# Change in volume per atom and distance to the site's neighbours of point defects in crystals that contain antimony

For 10 point defects in crystals that contain antimony, the table gives the change in volume per atom and distance to the site's neighbours. These values come from calculations with PET-OMAD-S, carried out in UPET.

```
crystal,crystal structure,defect,change in volume (%),mean distance to neighbours (Å)
Sb,R-3m,"Sn-doped, +1.5% biaxial strain in the (0001) plane, cell of 32 atoms",-0.123,3.12
AuSb2,Pa-3,"Pb-doped, cell of 24 atoms",0.429,2.88
Cu3SbSe4,Pmn2_1,"Bi-doped, cell of 32 atoms",1.261,2.74
GaInSbAs,P3m1,"S-doped, cell of 36 atoms",0.353,2.62
PdSb2,Pa-3,12.5% Ge,-2.554,2.62
GaSb,zinc blende,"Zn-doped, cell of 32 atoms",-0.274,2.60
Al3In4Sb7,Cm,"Ge-doped, cell of 42 atoms",-0.785,2.60
AlSb,wurtzite,"S-doped, +2.25% biaxial strain in the (0001) plane, cell of 36 atoms",-1.047,2.55
Rh4SbAs,R-3m,25% P,-1.179,2.41
Ga3SbAs2,P3m1,25% C,-8.812,2.21
```

The largest distance to the site's neighbours in the table belongs to Sn-doped Sb, at 3.12 Å, and the smallest to Ga3SbAs2 with 25% C, at 2.21 Å. If we compare the change in volume per atom with the distance to the site's neighbours, we find that the two rise together for the most part. The tendency does not always hold. For Bi-doped Cu3SbSe4 the change in volume per atom is 1.261 %, for Sn-doped Sb it is −0.123 %. The distance to the site's neighbours of Bi-doped Cu3SbSe4 is 2.74 Å, which is smaller than the 3.12 Å of Sn-doped Sb. Among the crystals, 3 contain arsenic. Their mean distance to the site's neighbours is 2.41 Å, whereas that of the others is 2.73 Å.